The Fermi velocity, density, density of states near the Fermi level and volume per atom of crystals that contain nickel

Below are calculated values for 9 crystals that contain nickel. The table gives the Fermi velocity, density, density of states near the Fermi level and volume per atom, computed with LDA in VASP.

| crystal | structure | mean Fermi velocity (×10⁵ m/s) | density (g/cm³) | DOS within 0.2 eV of the Fermi level (states/eV per atom) | volume per atom (Å³) |
|---|---|---|---|---|---|
| NiIr2 | Immm | 3.784 | 19.22 | 1.079 | 12.759 |
| NiRu2 | P-3m1 | 3.737 | 11.74 | 1.358 | 12.302 |
| NiPdO2 | R-3m | 3.156 | 8.08 | 0.608 | 10.132 |
| Fe2NiCu | Cm | 2.663 | 9.22 | 0.951 | 10.537 |
| TaNi3 | I4/mmm | 4.565 | 12.77 | 0.356 | 11.606 |
| NiCuRu2 | Cm | 2.558 | 11.25 | 1.072 | 11.966 |
| Ni3Sn | Fm-3m | 5.083 | 10.07 | 0.638 | 12.154 |
| TiNiCu | I4mm | 3.535 | 7.80 | 0.480 | 12.071 |
| NiRu2 | CdI2 type | 3.775 | 11.74 | 1.355 | 12.299 |

Crystals with a larger volume per atom mostly have a higher density of states near the Fermi level as well. TiNiCu and Fe2NiCu go against this. TiNiCu has a larger volume per atom (12.071 Å³ against 10.537 Å³), yet its density of states near the Fermi level is lower (0.480 states/eV per atom against 0.951 states/eV per atom). TaNi3 and NiPdO2 form one more exception. The volume per atom is larger for TaNi3 (11.606 Å³) than for NiPdO2 (10.132 Å³). The density of states near the Fermi level, however, is lower for TaNi3. It is 0.356 states/eV per atom, compared with 0.608 states/eV per atom for NiPdO2. A similar volume per atom does not mean a similar density of states near the Fermi level. NiCuRu2 has 11.966 Å³ and TiNiCu has 12.071 Å³, but their densities of states near the Fermi level are 1.072 states/eV per atom and 0.480 states/eV per atom. With LDA, volumes tend to be slightly too small. This makes the densities slightly too high.